The density and volume per atom of 19 crystals of space group I-4m2 were calculated with r2SCAN, using the unnamed plane-wave code, and are given in the table.

\begin{tabular}{lrr}
\hline
crystal & density (g/cm³) & volume per atom (Å³) \\
\hline
RbCd2AsSe & 4.6 & 33.79 \\
Ga3In2P5 & 4.4 & 22.35 \\
NbSi4C5 & 4.0 & 11.13 \\
In2AgBiSe2 & 6.2 & 31.41 \\
Al3Ga2Sb5 & 4.7 & 29.23 \\
Li2ScInO4 & 4.7 & 10.53 \\
Al3Ga5N8 & 5.1 & 11.01 \\
RbZn2AsSe & 4.3 & 28.45 \\
GeSn & 6.9 & 23.06 \\
CsNaPdI2Br4 & 4.4 & 34.83 \\
RbHg2AsSe & 6.2 & 34.16 \\
AlGa2Bi2N5 & 7.6 & 14.39 \\
SnC & 6.5 & 16.78 \\
RbNaCuBr4 & 3.2 & 36.46 \\
In2CuPSe2 & 5.3 & 24.98 \\
AlGa4As3P2 & 4.5 & 21.74 \\
CsRbOs4O12 & 7.5 & 14.41 \\
TiSnO4 & 5.1 & 12.61 \\
Zr2Si3Ge5 & 4.3 & 24.33 \\
\hline
\end{tabular}

Density spans from 3.2 g/cm³ for RbNaCuBr4 to 7.6 g/cm³ for AlGa2Bi2N5. Sorting by volume per atom gives no clear trend in density. For mass in u and volume per atom in Å³, density in g/cm³ is 1.6605 times the mean atomic mass divided by the volume per atom. RbZn2AsSe 4.3 g/cm³, RbCd2AsSe 4.6 g/cm³, RbHg2AsSe 6.2 g/cm³: going down the group, density increases each time. The 3 crystals that contain tin have a mean density of 6.2 g/cm³, the rest 5.1 g/cm³.